The table lists the minimum optical phonon frequency and mean nearest-neighbour distance of 6 crystals that contain magnesium, all calculated with PBE+D4 in VASP 6.6.1.

| crystal | structure | min. optical phonon at Γ (cm⁻¹) | mean nearest-neighbour distance (Å) |
|---|---|---|---|
| Li2MgO2 | P-3m1 | 298.3 | 1.964 |
| MgCl2 | CdI2 type | 156.0 | 2.503 |
| MgBr2 | CdI2 type | 93.2 | 2.674 |
| MgZn | WC type | 134.2 | 2.852 |
| MgI2 | R-3m | 64.5 | 2.913 |
| MgI2 | CdI2 type | 66.4 | 2.913 |

In most cases, a higher minimum optical phonon frequency went with a smaller mean nearest-neighbour distance. The tendency did not hold for MgZn and MgBr2. MgZn had a minimum optical phonon frequency of 134.2 cm⁻¹ and a mean nearest-neighbour distance of 2.852 Å, while MgBr2 had 93.2 cm⁻¹ and 2.674 Å, so the higher minimum optical phonon frequency came with the larger mean nearest-neighbour distance. For MgCl2 2.503 Å, MgBr2 2.674 Å, MgI2 (CdI2 type) 2.913 Å, where only one element moved down its group, the mean nearest-neighbour distance increased step by step.